The volume per atom, Fermi velocity and formation energy listed here for 6 crystals that contain germanium are calculated values (PBEsol, GPAW).

| crystal | structure | volume per atom (Å³) | mean Fermi velocity (×10⁵ m/s) | formation energy (eV/atom) |
|---|---|---|---|---|
| FeGe | zinc blende | 19.0 | 2.01 | 0.8439 |
| TiTaGe2 | Cmmm | 16.0 | 4.41 | -0.3507 |
| AgPd2Ge | Heusler | 15.1 | 6.99 | -0.2569 |
| Ge3Sn | Fm-3m | 20.3 | 12.18 | 0.2322 |
| Pd2SiGe | P4/mmm | 14.8 | 6.78 | -0.3529 |
| GePb | NiAs type | 25.5 | 10.45 | 0.2727 |

- On the whole, the formation energy is higher for crystals whose volume per atom is larger.
- Not every pair fits. Although the volume per atom of TiTaGe2 is larger than that of AgPd2Ge (16.0 Å³, 15.1 Å³), its formation energy, -0.3507 eV/atom, is lower than the -0.2569 eV/atom of AgPd2Ge.
- The formation energy is highest for FeGe (0.8439 eV/atom) and lowest for Pd2SiGe (-0.3529 eV/atom).